### Tungsten-doped crystals: distance to the site's neighbours, density of states near the Fermi level and change in volume per atom

For 9 tungsten-doped crystals, the distance to the site's neighbours, density of states near the Fermi level and change in volume per atom were calculated with r2SCAN, using the unnamed code. The results are gathered in the table below.

```
crystal,crystal structure,defect,mean distance to neighbours (Å),DOS within 0.4 eV of the Fermi level (states/eV per atom),change in volume (%)
Ti4O5,I4/m,"W-doped, cell of 36 atoms",2.12,0.4,0.56
Al5Mo,R-3c,"W-doped, cell of 48 atoms",2.77,0.2,-0.03
ReMoTe2S2,Imm2,"W-doped, cell of 24 atoms",2.34,0.4,-0.04
Ti,P6/mmm,"W-doped, cell of 48 atoms",2.85,1.1,-0.19
Nb4O5,P4_2/nmc,"W-doped, cell of 36 atoms",2.11,0.3,-0.49
ZrOs2,P6_3/mmc,"W-doped, cell of 36 atoms",3.05,0.8,-0.76
ZrHfN2,P-1,"W-doped, cell of 32 atoms",2.29,0.3,-0.92
ZrCo2Si2,I4/mmm,"W-doped, cell of 25 atoms",2.93,0.5,-1.96
HfZn2,cubic Laves,"W-doped, cell of 24 atoms",2.99,0.8,-2.14
```

Crystals with a higher density of states near the Fermi level tend to have a larger distance to the site's neighbours as well. W-doped Ti4O5 and W-doped Al5Mo are one example that goes against this tendency. W-doped Ti4O5 has the higher density of states near the Fermi level (0.4 states/eV per atom against 0.2 states/eV per atom), but its distance to the site's neighbours is smaller: 2.12 Å against 2.77 Å. The density of states near the Fermi level ranges from 0.2 states/eV per atom for W-doped Al5Mo to 1.1 states/eV per atom for W-doped Ti.